Calculated density of states near the Fermi level and work function for films that contain palladium

The table holds calculated density of states near the Fermi level and work function. It covers 9 films that contain palladium. The calculations used r2SCAN+rVV10 in VASP 6.6.1. Before these calculations, the structures were relaxed with PBE.

```
crystal         crystal structure                     film  DOS within 0.2 eV of the Fermi level (states/eV per atom)  work function (eV)
TaPd3(100)                 I4/mmm                    3.9 Å                                                        1.1                 5.0
PdPt(101)                  P4/mmm                   11.4 Å                                                        1.9                 5.5
CoPd3(111)             Cu3Au type                    4.5 Å                                                        1.1                 5.1
Ba2PdO3(010)                 Immm                    6.2 Å                                                        0.6                 3.4
PdGe(001)                       –  10 Å, Ge at the surface                                                        0.5                 4.7
CoPd(10-10)                  R-3m                    6.2 Å                                                        0.9                 4.8
Pd2BiSb(11-20)              P-6m2                    6.3 Å                                                        0.6                 4.5
YPd2Sb2(100)               P4/nmm                    4.5 Å                                                        0.3                 4.1
LaPd2Sb2(100)              P4/nmm                    4.7 Å                                                        0.5                 4.4
```

There is a positive tendency. Where the density of states near the Fermi level is higher, the work function is mostly larger too. An exception: Ba2PdO3(010) has a higher density of states near the Fermi level than PdGe(001) (0.6 states/eV per atom against 0.5 states/eV per atom). Its work function is smaller all the same (3.4 eV against 4.7 eV). The work function is largest for PdPt(101), 5.5 eV, and smallest for Ba2PdO3(010), 3.4 eV.